# Results for crystals of space group C2/m that contain sulfur: band gaps

The table gives band gaps of 10 crystals of space group C2/m that contain sulfur. These are calculated values, obtained with TPSS in VASP. The crystal structures were relaxed beforehand with PBE. Note on the mass column: it is taken from the formula and was not calculated.

| crystal | band gap (eV) | mean atomic mass (u) |
|---|---|---|
| ScTaPb2S6 | 0.683 | 83.27 |
| MnPbS2 | 0.501 | 81.56 |
| MnPtS2 | 0.292 | 78.53 |
| Hf2WSnS8 | 0.000 | 76.33 |
| Nb2WSnS8 | 0.000 | 62.07 |
| Zr2WSnS8 | 0.000 | 61.79 |
| MnSnS2 | 0.244 | 59.44 |
| Ti2WSnS8 | 0.000 | 54.56 |
| MnGeS2 | 0.332 | 47.92 |
| MgFeS2O8 | 0.841 | 22.69 |

There is no clear trend between the mean atomic mass and the band gap here. For crystals that contain tungsten (4 of them), the average band gap is 0.000 eV. For the others it is 0.482 eV.